## Computed minimum direct gap and effective electron mass for crystals that contain oxygen

Below are 15 crystals that contain oxygen with their minimum direct gap and effective electron mass. We computed them with PBE, using SIESTA 5.4.2. The relaxed structures come from PBEsol. The mean atomic mass was not computed. It is taken from each formula.

```
crystal             minimum direct gap (eV)  electron mass (mₑ)  mean atomic mass (u)
BaHfCl2O2 (P4mm)                       2.02                0.76                 69.79
Sr2HfPbO6 (Pmm2)                       1.28                0.25                 65.69
HfWO5 (I4mm)                           1.44                0.44                 63.19
BaZr2PbO6 (Pmm2)                       3.40                0.62                 62.30
Ba2TiSnO6 (Fm-3m)                      2.89                0.46                 53.72
ScSb5O12 (R-3m)                        3.01                1.23                 46.99
La2ScAlO6 (P4/mmm)                     2.95                0.59                 44.58
Sr2TiSnO6 (I4/m)                       3.02                0.60                 43.78
GeSnO4 (C2/m)                          2.18                0.42                 42.56
BaSrTi2O6 (I4mm)                       1.83                0.58                 41.67
SrHfAl2O6 (Imm2)                       4.07                1.12                 41.61
Mg2ZrHfO6 (P4/mmm)                     1.11                0.24                 41.43
ScGa2InO6 (Cm)                         2.35                0.30                 39.52
Sc2O3 (R-3c)                           4.29                1.60                 27.58
TiO2 (P2_1/c)                          2.29                1.85                 26.62
```

Sc2O3 has the largest minimum direct gap, at 4.29 eV. Mg2ZrHfO6 has the smallest minimum direct gap, at 1.11 eV. Where the effective electron mass is larger, the minimum direct gap is usually larger too. TiO2 and BaZr2PbO6 break the trend. With 1.85 mₑ, the effective electron mass of TiO2 is larger than the 0.62 mₑ of BaZr2PbO6. The minimum direct gap of TiO2 is smaller, though: 2.29 eV against 3.40 eV.